Calculated defect formation energy, maximum shift of a host atom and outward shift of the neighbours of silicon vacancies

For this exercise we computed the defect formation energy, maximum shift of a host atom and outward shift of the neighbours of 15 silicon vacancies with PET-OMat-S, using UPET, and collected the results in the following table.

\begin{tabular}{lrrrrr}
\hline
crystal & crystal structure & defect & defect formation energy (eV) & max. shift of a host atom (Å) & mean outward shift of neighbours (Å) \\
\hline
PdPtSi2 & P2\_1/m & Si vacancy (site 1 of 2), cell of 31 atoms & 0.96 & 0.1 & 0.007 \\
Co3PdSi4 & R3 & Si vacancy (next to 6 Co, 1 Pd and 6 Si), cell of 31 atoms & 1.00 & 0.2 & -0.010 \\
Si7Ge4C3 & R3m & Si vacancy (site 4 of 7), cell of 41 atoms & 1.09 & 0.5 & -0.474 \\
Si4Ge3Sn & P3m1 & Si vacancy (next to 1 Si and 3 Sn), cell of 31 atoms & 1.28 & 0.4 & -0.299 \\
TiCoSi2Ge2 & R3m & Si vacancy (10-fold site), cell of 23 atoms & 1.73 & 0.5 & -0.041 \\
Si & Ia-3 & Si vacancy, cell of 31 atoms & 2.00 & 1.1 & -0.391 \\
W2MoSi6 & C2/m & Si vacancy (next to 2 Mo, 5 Si and 3 W), cell of 26 atoms & 2.25 & 0.1 & -0.008 \\
HfCoNiSi2 & C2/m & Si vacancy (next to 1 Co, 3 Ni and 1 Si), cell of 29 atoms & 2.51 & 0.2 & -0.125 \\
SiGe & Cm & Si vacancy (site 4 of 6), cell of 23 atoms & 2.63 & 0.4 & -0.111 \\
Si8Ge3Sn & P3m1 & Si vacancy (site 5 of 8), cell of 35 atoms & 2.72 & 0.3 & -0.209 \\
Si5Ge2 & Cm & Si vacancy (site 4 of 10), cell of 27 atoms & 2.74 & 0.3 & -0.222 \\
Si3Ge & Amm2 & Si vacancy (next to 4 Si), +0.75\% biaxial strain in the (11-20) plane, cell of 31 atoms & 3.42 & 0.2 & -0.071 \\
Si13Sn & R3m & Si vacancy (site 12 of 13), cell of 41 atoms & 3.63 & 0.8 & -0.367 \\
SiC & Imm2 & Si vacancy, +2.25\% biaxial strain in the (110) plane, cell of 31 atoms & 7.63 & 0.2 & 0.204 \\
SiO2 & Pbcn & Si vacancy, cell of 23 atoms & 12.91 & 0.1 & 0.115 \\
\hline
\end{tabular}

Crystals with a larger outward shift of the neighbours tend to have a smaller maximum shift of a host atom. Contrary to this tendency, the Si vacancy in TiCoSi2Ge2 has a larger outward shift of the neighbours than the Si vacancy in Si8Ge3Sn (-0.041 Å against -0.209 Å), while its maximum shift of a host atom is larger (0.5 Å against 0.3 Å). If we split the table into the 3 crystals that contain tin and the remaining ones, the mean outward shift of the neighbours is -0.292 Å for the first group and -0.094 Å for the second. Each defect is neutral, and its energy is given relative to atoms exchanged with the pure elements.